The volume per atom, formation energy and band gap shown here were obtained from PBEsol calculations in VASP 6.6.1 for 9 crystals that contain magnesium.

| crystal | structure | volume per atom (Å³) | formation energy (eV/atom) | band gap (eV) |
|---|---|---|---|---|
| MgSb2 | I4/mmm | 24.152 | -0.0469 | 0.000 |
| Mg3Zn3In4N8 | C2 | 13.566 | -0.0928 | 0.000 |
| Mg2Cd | Cmcm | 20.887 | -0.0903 | 0.000 |
| MgGaHC | P4/mmm | 10.519 | 0.3904 | 0.000 |
| Mg3ZnHg2Se6 | P1 | 26.352 | -0.7713 | 0.926 |
| MgZn4O5 | R-3m | 9.674 | -1.6697 | 1.322 |
| Mg2SeS | C2/c | 18.773 | -1.3672 | 2.122 |
| Mg3CdS4 | Amm2 | 24.126 | -1.1877 | 2.465 |
| Cs2Mg2I3Br3 | P-6m2 | 36.691 | -1.6288 | 3.485 |

I found that a higher formation energy usually went together with a smaller band gap. This did not hold for Mg3CdS4 and MgZn4O5. The formation energy of Mg3CdS4 was higher, -1.1877 eV/atom against -1.6697 eV/atom, yet its band gap was larger, 2.465 eV against 1.322 eV. MgGaHC came out with the highest formation energy, 0.3904 eV/atom, and MgZn4O5 with the lowest formation energy, -1.6697 eV/atom.